The table below lists the surface energy and mean nearest-neighbour distance of 12 films with (11-20) faces that contain selenium, calculated with PET-MAD-S 1.6 in UPET.

| crystal | crystal structure | film | surface energy (J/m²) | mean nearest-neighbour distance (Å) |
|---|---|---|---|---|
| SrSnSe2(11-20) | R-3m | 6.6 Å | 0.70 | 2.9689 |
| SnPb2Se3(11-20) | P-3m1 | 10.7 Å | 0.46 | 2.9100 |
| NaInSe2(11-20) | R-3m | 7.9 Å | 0.36 | 2.6856 |
| CdHgTeSe(11-20) | R3m | 9.1 Å | 0.24 | 2.6688 |
| Sn2SeS(11-20) | R-3m | 4.2 Å | 0.12 | 2.6560 |
| HgSe(11-20) | wurtzite | 8.7 Å | 0.18 | 2.5957 |
| CdHgSeS(11-20) | P3m1 | 8.5 Å | 0.25 | 2.5253 |
| PtTeSe(11-20) | P3m1 | 5.9 Å | 0.83 | 2.5177 |
| Cd3SeS2(11-20) | P3m1 | 8.5 Å | 0.40 | 2.5056 |
| MgZn3CdSe5(11-20) | R3m | 8.2 Å | 0.39 | 2.4366 |
| Zn4CdTeSe4(11-20) | R3m | 4.1 Å | 0.28 | 2.4186 |
| ZnSe(11-20) | wurtzite | 6.0 Å | 0.43 | 2.3941 |

The largest mean nearest-neighbour distance in the set belongs to SrSnSe2(11-20) (2.9689 Å), and the smallest belongs to ZnSe(11-20) (2.3941 Å). Within this table there is no discernible connection between the surface energy and the mean nearest-neighbour distance.